Here are Poisson's ratio and formation energy of 9 crystals of four elements. Every number comes from a PET-MAD-S 1.6 calculation in UPET 0.3.1.

<table>
<tr><th>crystal</th><th>Poisson's ratio</th><th>formation energy (eV/atom)</th></tr>
<tr><td>LuYSe2F2 (R-3m)</td><td>0.2949</td><td>-3.169</td></tr>
<tr><td>Sc3AlInN5 (P2/m)</td><td>0.2212</td><td>-1.550</td></tr>
<tr><td>Ta2Nb4AsP5 (Cm)</td><td>0.2547</td><td>-1.025</td></tr>
<tr><td>AlGaPN (Pm)</td><td>0.2632</td><td>-0.562</td></tr>
<tr><td>Be2Cd2Te3Se (R3m)</td><td>0.2916</td><td>-0.540</td></tr>
<tr><td>ZnSnSeS (P4/mmm)</td><td>0.3003</td><td>-0.421</td></tr>
<tr><td>SiGeSnN4 (Pm)</td><td>0.3032</td><td>-0.323</td></tr>
<tr><td>K3AuSi3Ge (Pmn2_1)</td><td>0.3079</td><td>-0.213</td></tr>
<tr><td>MgGePb2N4 (I-4)</td><td>0.3938</td><td>0.110</td></tr>
</table>

The highest Poisson's ratio in the table belongs to MgGePb2N4 (0.3938), the lowest to Sc3AlInN5 (0.2212). There is a positive tendency between Poisson's ratio and formation energy. Where the Poisson's ratio is higher, the formation energy is mostly higher too. LuYSe2F2 and Ta2Nb4AsP5 do not fit the tendency. The Poisson's ratio of LuYSe2F2 is higher (0.2949 against 0.2547), while its formation energy is lower (-3.169 eV/atom against -1.025 eV/atom). Mean Poisson's ratio: 0.3350 for the 3 crystals that contain germanium, 0.2710 for the remaining ones.